# Computed change in volume per atom and distance to the site's neighbours of point defects in crystals that contain tin

For 20 point defects in crystals that contain tin, the change in volume per atom and distance to the site's neighbours were calculated with PET-OMat-S in UPET. The results are given below.

```
crystal	crystal structure	defect	change in volume (%)	mean distance to neighbours (Å)
Si3SnC4	P3m1	Al-doped, cell of 32 atoms	-2.152	1.9853
HfSnO4	P-4m2	Ta-doped, cell of 24 atoms	-0.412	2.0048
Si4Ge7Sn3	R3m	4.76% C	-3.070	2.1735
Si7SnC8	F-43m	12.5% As	9.405	2.2320
Si5GeSnC5	P3m1	In-doped, cell of 36 atoms	2.938	2.2352
Si8GeSn	R3m	Ga-doped, cell of 40 atoms	-1.174	2.3886
Cu2ZnSnS4	I-42m	Pd-doped, cell of 40 atoms	0.724	2.4022
Ge2Sn	P3m1	Al-doped, cell of 24 atoms	0.193	2.6549
Si2Sn	Pm	Sb-doped, cell of 24 atoms	0.249	2.7079
SrSnS3	Pnma	Bi-doped, cell of 40 atoms	1.007	2.7774
Ge3Sn2	Cm	25% In	-0.620	2.8152
SnP	rock salt	Cd-doped, cell of 32 atoms	-0.586	2.8179
SnSb2Te2S2	R-3m	14.3% Ag	-0.919	2.8425
CdSnSb2	I-42d	25% In, +0.75% biaxial strain in the (001) plane	-0.343	2.8538
AlAg6Sn	Pmm2	Cu-doped, cell of 32 atoms	-0.966	2.8895
CuAgSn	I4/mmm	25% Au	3.502	2.9004
SnPb4S5	I4/mmm	25% Bi	-0.233	2.9519
Ge2SnTe2Se	P3m1	Cl-doped, cell of 24 atoms	0.592	3.0772
CdSnSe2	P4/mmm	In-doped, cell of 32 atoms	0.992	3.1138
Sr4Sn2BiSbP4	I4mm	Ca-doped, cell of 24 atoms	-1.225	3.1145
```

Knowing the change in volume per atom of a crystal here says little about its distance to the site's neighbours. Of the crystals listed, 3 contain carbon. Their mean change in volume per atom is 3.397 %, while the others average -0.135 %.